This table collects our PBE results for the outward shift of the neighbours, maximum shift of a host atom and defect formation energy of 11 point defects in crystals that contain tantalum. We run all calculations in the unnamed code.

\begin{tabular}{lrrrrr}
\hline
crystal & crystal structure & defect & mean outward shift of neighbours (Å) & max. shift of a host atom (Å) & defect formation energy (eV) \\
\hline
TaC & P6\_3mc & C vacancy (site 3 of 3), cell of 35 atoms & -0.206 & 0.208 & 1.327 \\
Ta2AsP & Imm2 & As vacancy, cell of 35 atoms & -0.018 & 0.051 & 3.763 \\
TaSi3Ge2C2 & Pm & C vacancy (3-fold site), cell of 31 atoms & -0.006 & 0.194 & 1.758 \\
Ta5NbN3 & Cm & Nb-on-Ta antisite (site 3 of 3), cell of 27 atoms & 0.010 & 0.012 & -0.057 \\
Ti3Ta3Cu2Ru4 & P-3m1 & Ti vacancy (8-fold site), cell of 35 atoms & 0.023 & 0.094 & 2.382 \\
Ta2VB6 & R-3m & Ta-on-V antisite, cell of 36 atoms & 0.029 & 0.030 & 0.178 \\
Ta2NbN3 & P-6 & Ta vacancy (3-fold site), cell of 35 atoms & 0.041 & 0.042 & 4.490 \\
Zr3Ta2C5 & R-3m & Zr vacancy (site 2 of 2), cell of 29 atoms & 0.071 & 0.071 & 6.266 \\
YTaO4 & P2/c & Y vacancy, cell of 23 atoms & 0.162 & 0.291 & 14.197 \\
TaMoC2 & P-6m2 & Mo vacancy, cell of 35 atoms & 0.173 & 0.196 & 5.624 \\
Ba2TaAlO6 & P4/mmm & Ta vacancy, cell of 39 atoms & 0.231 & 0.487 & 14.583 \\
\hline
\end{tabular}

- As a tendency, the table pairs a higher defect formation energy with a larger outward shift of the neighbours.
- The tendency does not hold for the As vacancy in Ta2AsP and the Ta-on-V antisite in Ta2VB6. Although the As vacancy in Ta2AsP has the higher defect formation energy of the two, 3.763 eV against 0.178 eV, its outward shift of the neighbours of −0.018 Å is smaller than the 0.029 Å of the Ta-on-V antisite in Ta2VB6.
- The defect formation energy ranges from −0.057 eV for the Nb-on-Ta antisite in Ta5NbN3 to 14.583 eV for the Ta vacancy in Ba2TaAlO6.

Each defect is neutral, and its energy counts atoms exchanged with the pure elements.